Crystals of space group I4/mmm: calculated density and volume per atom

For 11 crystals of space group I4/mmm, the density and volume per atom were calculated with VASP at the PBE level. The results are given in the table. The mean atomic mass is not a result of the calculations but follows directly from the chemical formula.

| crystal | mean atomic mass (u) | density (g/cm³) | volume per atom (Å³) |
|---|---|---|---|
| Fe2Co3 | 57.7 | 8.43 | 11.4 |
| Al2O3 | 20.4 | 2.79 | 12.1 |
| Hf4N3 | 108.0 | 13.46 | 13.3 |
| ZrCo2Si6 | 42.0 | 4.69 | 14.9 |
| Ge4SnS5 | 57.0 | 4.40 | 21.5 |
| Na3AuCl4 | 51.0 | 3.73 | 22.7 |
| In2Au | 142.2 | 9.92 | 23.8 |
| Ge4SnSe5 | 80.4 | 5.58 | 23.9 |
| Ge4SnTe5 | 104.7 | 6.11 | 28.4 |
| Cs2HgO2 | 99.7 | 5.49 | 30.2 |
| Ba2Bi | 161.2 | 5.76 | 46.5 |

Of all entries, Hf4N3 has the highest density and Al2O3 the lowest, with 13.46 g/cm³ and 2.79 g/cm³ respectively. The density and the mean atomic mass are found to rise together in most cases. Fe2Co3 goes against this: its density is higher than that of Cs2HgO2 (8.43 g/cm³ against 5.49 g/cm³), yet its mean atomic mass is lower (57.7 u against 99.7 u). That Cs2HgO2 is less dense than Fe2Co3 while having heavier atoms is accounted for by the volume per atom alone. It is 30.2 Å³ for Cs2HgO2 and 11.4 Å³ for Fe2Co3, and density is the mean atomic mass divided by this volume. A continuous increase of the density is found in the series Ge4SnS5 4.40 g/cm³, Ge4SnSe5 5.58 g/cm³, Ge4SnTe5 6.11 g/cm³, where one element is successively replaced by the one below it in the same group.